For 11 films with (110) faces that contain oxygen, the table gives the band gap and surface energy obtained from PBEsol calculations in Quantum ESPRESSO.

| crystal | crystal structure | film | band gap (eV) | surface energy (J/m²) |
|---|---|---|---|---|
| NbO(110) | Pm-3m | 16.8 Å | 0.00 | 2.4 |
| TaWO4(110) | I4_1md | 4.9 Å | 0.00 | 1.6 |
| Zn3SO2(110) | Cmc2_1 | 5.1 Å | 2.07 | 0.7 |
| NbBO4(110) | I4_1/amd | 4.4 Å | 2.51 | 1.5 |
| YVO4(110) | I4_1/amd | 7.5 Å | 2.72 | 0.8 |
| TiO2(110) | I4_1/amd | 5.3 Å | 2.88 | 1.1 |
| Mg2As2O7(110) | C2/m | 5.1 Å | 3.32 | 0.7 |
| HfO2(110) | I4_1/amd | 7.0 Å | 3.43 | 1.9 |
| GeO2(110) | C222_1 | 4.4 Å | 3.46 | 0.4 |
| SiO2(110) | I-42d | 10.6 Å | 3.76 | 2.0 |
| Sc2Si2O7(110) | C2/m | 10.2 Å | 4.24 | 1.0 |

At 2.4 J/m², the surface energy of NbO(110) is the highest in the set. That of GeO2(110), 0.4 J/m², is the lowest. For these crystals, knowing the surface energy says little about the band gap.